The table below lists the calculated defect formation energy and maximum shift of a host atom of 14 point defects in crystals that contain tin, obtained with PET-OMAD-S in UPET.

| crystal | crystal structure | defect | defect formation energy (eV) | max. shift of a host atom (Å) |
|---|---|---|---|---|
| SiGe4SnN8 | Pm | H interstitial, cell of 29 atoms | -0.100 | 0.413 |
| AuSn2Sb2 | P-1 | Au-on-Sb antisite, cell of 30 atoms | -0.053 | 0.322 |
| Ge2SnS3 | P3m1 | Ge vacancy (site 2 of 2), cell of 23 atoms | 0.277 | 0.220 |
| AlCu6Sn | Pmm2 | Cu vacancy (site 2 of 4), cell of 31 atoms | 0.663 | 0.126 |
| AuSn4 | C2/c | H interstitial, cell of 31 atoms | 0.680 | 0.399 |
| SnSb | rock salt | H interstitial, cell of 33 atoms | 0.808 | 0.294 |
| SnPbSe2 | Cm | Sn vacancy (site 1 of 3), cell of 23 atoms | 1.004 | 0.125 |
| Si3Ge2Sn | Imm2 | H interstitial, cell of 31 atoms | 1.030 | 0.582 |
| Sn2PbTe2Se | P3m1 | Pb vacancy, cell of 23 atoms | 1.100 | 0.195 |
| CdSnTe2 | R-3m | Te vacancy, cell of 27 atoms | 1.665 | 0.244 |
| AlCu2Sn | P-6m2 | Al vacancy, cell of 31 atoms | 1.722 | 0.149 |
| Ge3Sn | Pmn2_1 | Sn interstitial, cell of 33 atoms | 2.030 | 1.754 |
| SiGe3Sn4 | Pm | Sn vacancy (site 1 of 4), cell of 31 atoms | 2.138 | 0.652 |
| MgCuSn | half-Heusler | Sn vacancy, cell of 23 atoms | 2.295 | 0.125 |

The mean maximum shift of a host atom is 0.724 Å among the 5 crystals that contain germanium and 0.220 Å among the rest. The maximum shift of a host atom does not follow the defect formation energy in any clear way across this set. The defects are neutral, and their energies refer to atoms exchanged with the pure elements.